### Worked example with crystals of space group Cm that contain selenium and their band gaps

For this exercise we took 7 crystals of space group Cm that contain selenium and calculated their band gaps with RPBE, using GPAW. The results are in the table. We did not relax the structures in this step. They had already been relaxed with PBEsol. We did not calculate the mean atomic mass. It came straight from the formula of each crystal.

| crystal | mean atomic mass (u) | band gap (eV) |
|---|---|---|
| Ta3VSe10 | 98.8 | 0.0 |
| Sn2Sb2Se5 | 97.3 | 0.0 |
| Mg3Pb3Se2S4 | 81.7 | 1.0 |
| Mg3Hg3Se2S4 | 80.1 | 0.6 |
| AlGaIn2Se6 | 80.0 | 0.7 |
| Mg3Cd3Se2S4 | 58.0 | 0.7 |
| Mg3Zn3Se2S4 | 46.3 | 1.7 |

In the series Mg3Zn3Se2S4 1.7 eV, Mg3Cd3Se2S4 0.7 eV, Mg3Hg3Se2S4 0.6 eV, only one element changed, each time to the next one down the same group. Each step lowered the band gap. The mean atomic mass and the band gap tended to move in opposite directions. Crystals whose mean atomic mass was higher mostly had a band gap that was smaller. The trend did not hold for every pair. Mg3Pb3Se2S4 had the higher mean atomic mass (81.7 u against 80.0 u), yet its band gap (1.0 eV) was larger than that of AlGaIn2Se6 (0.7 eV). The 4 crystals that contain sulfur had a mean band gap of 1.0 eV. For the other crystals the mean was 0.2 eV.